# Crystals of space group C2: lattice parameter a and effective electron mass

We report here the lattice parameter a and effective electron mass of 9 crystals of space group C2, as calculated at the PBE+D3(BJ) level in CP2K.

```
crystal    a (Å)  electron mass (mₑ)
InB5Sb3N3  8.939               0.456
SiGeSn2O8  6.952               0.460
GaB5Sb3N3  8.881               0.515
AlB5P3N3   8.380               0.527
AlB5As3N3  8.500               0.531
AlB5Sb3N3  8.827               0.546
BiSbBr6    7.114               0.590
SnSiO4     8.905               0.638
SiGeO4     8.846               0.648
```

SiGeO4 shows the largest effective electron mass (0.648 mₑ) and InB5Sb3N3 the smallest (0.456 mₑ). For the crystals in the table, the effective electron mass and the lattice parameter a appear to be unrelated.

Averaged over the 5 crystals that contain boron, the effective electron mass is 0.515 mₑ. For the other crystals the mean is 0.584 mₑ. The effective electron mass diminishes with each step down the group in the series AlB5Sb3N3 0.546 mₑ, GaB5Sb3N3 0.515 mₑ, InB5Sb3N3 0.456 mₑ, in which all other elements are kept the same.